**Silicon vacancies: outward shift of the neighbours and maximum shift of a host atom**

This exercise uses 17 silicon vacancies. Their outward shift of the neighbours and maximum shift of a host atom come from calculations with PET-OMat-S+D3(BJ) in UPET 0.3.1.

```
crystal    crystal structure                                                               defect  mean outward shift of neighbours (Å)  max. shift of a host atom (Å)
Ge2SiN4                I-42d                                         Si vacancy, cell of 27 atoms                                  0.07                           0.15
Si5GeN8                F-43m                           Si vacancy (6-fold site), cell of 27 atoms                                  0.15                           0.19
Si3N4                  I-43d                                         Si vacancy, cell of 27 atoms                                  0.13                           0.15
Si2SnC3                   Cm                           Si vacancy (site 1 of 4), cell of 23 atoms                                  0.42                           0.87
MgSiP2                 I-42d                                         Si vacancy, cell of 31 atoms                                 −0.52                           1.38
Si4SN4O                   Cm                           Si vacancy (4-fold site), cell of 29 atoms                                  0.11                           0.33
V6PtSi                  Pm-3                                         Si vacancy, cell of 31 atoms                                  0.02                           0.04
SiC                   P6_3mc                           Si vacancy (site 2 of 2), cell of 31 atoms                                  0.19                           0.22
ZnSiAs2                I-42d  Si vacancy, −1% biaxial strain in the (001) plane, cell of 31 atoms                                 −0.42                           0.43
TiSiO4                 F-43m                                         Si vacancy, cell of 23 atoms                                 −0.06                           0.06
SiO2                  C222_1                                         Si vacancy, cell of 35 atoms                                 −0.26                           1.05
SnSiO4                  Cmmm                                         Si vacancy, cell of 23 atoms                                  0.20                           0.35
Si2GeN4                   Pm                           Si vacancy (site 3 of 4), cell of 27 atoms                                  0.13                           0.19
ScInSi2O7                 C2                                         Si vacancy, cell of 32 atoms                                  0.30                           1.12
SiSe2                 P2_1/c                           Si vacancy (site 1 of 2), cell of 23 atoms                                 −0.45                           1.17
Mg2SiSnN4                I-4                                         Si vacancy, cell of 31 atoms                                  0.30                           0.31
SiGe3O8                 P2/m                                         Si vacancy, cell of 47 atoms                                  0.16                           0.23
```

Is the maximum shift of a host atom related to the outward shift of the neighbours here? The table shows no clear link. 6 crystals in the table contain nitrogen. Their mean maximum shift of a host atom is 0.22 Å. The other crystals have a mean maximum shift of a host atom of 0.63 Å.